# Computed band gap and shear modulus of crystals of space group P-42_1m

For 10 crystals of space group P-42_1m, the band gap and shear modulus were calculated at the PBE level in the unnamed plane-wave code. The results are tabulated below.

| crystal | band gap (eV) | shear modulus (GPa) |
|---|---|---|
| SiGeO4 | 2.65 | 157 |
| Y2Si3N4O3 | 2.84 | 91 |
| Lu2Si3N4O3 | 2.61 | 90 |
| La2Si3N4O3 | 2.92 | 81 |
| SnSiO4 | 1.78 | 122 |
| AlGaSeO6 | 0.55 | 112 |
| TiRuO4 | 0.00 | 96 |
| AlGaWO6 | 1.38 | 112 |
| TiNbO4 | 0.00 | 94 |
| AlGaTeO6 | 1.29 | 111 |

Of the entries, 5 contain silicon. Their mean band gap was 2.56 eV, against 0.64 eV for the others. Sorting the entries by shear modulus did not bring any order into the band gap.